## Calculated volume per atom and density of crystals of space group R-3 that contain oxygen

We calculate the volume per atom and density of 8 crystals of space group R-3 that contain oxygen. We use PET-OMat-S and run the calculations in UPET. The table below shows the results. The column of mean atomic mass needs no calculation. The formula determines it.

```
crystal    mean atomic mass (u)  volume per atom (Å³)  density (g/cm³)
Li8SnO6                      18                   9.0              3.3
Li8HfO6                      22                   9.0              4.1
MnFeC2O6                     23                  10.5              3.7
VAlO3                        25                   9.7              4.3
CdCoC2O6                     29                  10.8              4.5
ScGaO3                       33                  11.0              4.9
NaBiO3                       56                  15.2              6.1
La2HfPbO6                    76                  16.6              7.6
```

The table shows a trend. The mean atomic mass is usually higher in crystals whose volume per atom is larger. An exception is MnFeC2O6 against VAlO3: MnFeC2O6 has the larger volume per atom of the two (10.5 Å³ against 9.7 Å³), yet its mean atomic mass of 23 u is lower than that of VAlO3 (25 u).